Table of electron affinity, ionisation energy and minimum direct gap: films with (0001) faces that contain oxygen

Using GPAW 26.7.0 and PBE0@PBE, the electron affinity, ionisation energy and minimum direct gap were calculated for 7 films with (0001) faces that contain oxygen. The results are tabulated below. All calculations start from structures relaxed with PBE.

```json
[
  {"crystal": "In2O3(0001)", "crystal structure": "R-3c", "film": "14.8 Å", "electron affinity (eV)": 4.741, "ionisation energy (eV)": 7.909, "minimum direct gap (eV)": 3.2},
  {"crystal": "GaInO3(0001)", "crystal structure": "R-3", "film": "14.3 Å", "electron affinity (eV)": 4.051, "ionisation energy (eV)": 7.824, "minimum direct gap (eV)": 3.8},
  {"crystal": "SiO2(0001)", "crystal structure": "P3_121", "film": "7.4 Å", "electron affinity (eV)": 4.049, "ionisation energy (eV)": 10.227, "minimum direct gap (eV)": 6.2},
  {"crystal": "GeO2(0001)", "crystal structure": "P3_121", "film": "9.6 Å", "electron affinity (eV)": 3.979, "ionisation energy (eV)": 10.053, "minimum direct gap (eV)": 6.1},
  {"crystal": "Si5S2O8(0001)", "crystal structure": "–", "film": "9 Å, S at the surface", "electron affinity (eV)": 3.464, "ionisation energy (eV)": 8.368, "minimum direct gap (eV)": 4.9},
  {"crystal": "La2O3(0001)", "crystal structure": "P-3m1", "film": "6.2 Å", "electron affinity (eV)": 1.004, "ionisation energy (eV)": 7.139, "minimum direct gap (eV)": 6.2},
  {"crystal": "MgSiO3(0001)", "crystal structure": "R-3", "film": "9.1 Å", "electron affinity (eV)": 0.636, "ionisation energy (eV)": 6.909, "minimum direct gap (eV)": 6.4}
]
```

Of all entries, In2O3(0001) shows the largest electron affinity (4.741 eV). At the other end stands MgSiO3(0001), with 0.636 eV. A larger minimum direct gap usually goes with a smaller electron affinity in this table.

A case that does not fit is the comparison of SiO2(0001) (minimum direct gap 6.2 eV, electron affinity 4.049 eV) with Si5S2O8(0001) (minimum direct gap 4.9 eV, electron affinity 3.464 eV), where the larger minimum direct gap is accompanied by a larger electron affinity. Although their minimum direct gaps are almost equal, at 6.1 eV and 6.2 eV, GeO2(0001) and La2O3(0001) differ markedly in electron affinity: 3.979 eV against 1.004 eV.